**Calculated Debye temperature, volume per atom and elastic constant C12 of crystals of space group P-6m2**

We report the Debye temperature, volume per atom and elastic constant C12 of 18 crystals of space group P-6m2, calculated at the PET-MAD-S 1.6 level with UPET.

| crystal | elastic Debye temperature (K) | volume per atom (Å³) | C12 (GPa) |
|---|---|---|---|
| CsSr2AsI2 | 131.84 | 40.83 | 18 |
| BaAlGa | 257.72 | 29.71 | 20 |
| KSr2AsI2 | 167.17 | 38.11 | 20 |
| NaSr2AsI2 | 154.30 | 35.53 | 21 |
| KSr2AsCl2 | 206.09 | 31.70 | 24 |
| KSnPBr2 | 205.47 | 31.77 | 26 |
| Ba2Li2CS | 271.65 | 21.83 | 29 |
| BaAs | 193.46 | 36.03 | 38 |
| Ca2Cu2AsP | 405.47 | 19.07 | 44 |
| SiGe | 422.03 | 21.39 | 50 |
| Mo2SbP | 455.98 | 16.83 | 74 |
| Nb2AsP | 501.49 | 16.71 | 92 |
| HfTiN2 | 648.63 | 10.52 | 104 |
| Nb6AlSiC4 | 565.20 | 13.30 | 112 |
| TiNb2MoN4 | 767.46 | 10.36 | 138 |
| ZrHfNb2N4 | 636.95 | 11.19 | 139 |
| ZrTaNb2N4 | 633.68 | 10.98 | 152 |
| HfPt4Ge | 173.59 | 16.28 | 200 |

The elastic constant C12 ranges from 18 GPa for CsSr2AsI2 to 200 GPa for HfPt4Ge. The elastic constant C12 and the volume per atom broadly move in opposite directions: where the elastic constant C12 is higher, the volume per atom is mostly smaller. An exception appears for BaAs and BaAlGa, where BaAs has the higher elastic constant C12 (38 GPa against 20 GPa) but a larger volume per atom (36.03 Å³ against 29.71 Å³). The 3 crystals that contain hafnium have a mean elastic constant C12 of 148 GPa, compared with 57 GPa for the rest.